# Table of change in volume per atom and substitution energy for gallium-doped crystals that contain sulfur

Listed below are 7 gallium-doped crystals that contain sulfur together with their change in volume per atom and substitution energy. All values were calculated with LDA using VASP.

| crystal | crystal structure | defect | change in volume (%) | substitution energy (eV) |
|---|---|---|---|---|
| ZnCd3S4 | P3m1 | Ga-doped, −2.4% biaxial strain in the (0001) plane, cell of 32 atoms | 0.8 | 1.2 |
| Al2CdS4 | I-4 | Ga-doped, cell of 35 atoms | 0.0 | 1.0 |
| K2PtS2 | Immm | Ga-doped, cell of 35 atoms | 0.8 | 1.1 |
| SrLi2GeS4 | I-42m | Ga-doped, +0.8% biaxial strain in the (001) plane, cell of 32 atoms | −0.6 | 0.7 |
| MgHgS2 | R3m | Ga-doped, cell of 28 atoms | 0.6 | 2.3 |
| ZnCdSeS | P3m1 | Ga-doped, cell of 36 atoms | −0.1 | 0.9 |
| MgZn2S3 | P3m1 | Ga-doped, +1% biaxial strain in the (0001) plane, cell of 24 atoms | 0.7 | 1.5 |

When the crystals are compared by substitution energy, those with the higher values are mostly found to have a larger change in volume per atom too. Ga-doped MgHgS2 and Ga-doped K2PtS2 go against this. Although the substitution energy of Ga-doped MgHgS2 (2.3 eV) is higher than that of Ga-doped K2PtS2 (1.1 eV), a smaller change in volume per atom is obtained for Ga-doped MgHgS2: 0.6 % against 0.8 %. The energies listed are for neutral defects. Atoms removed or added are exchanged with the pure elements.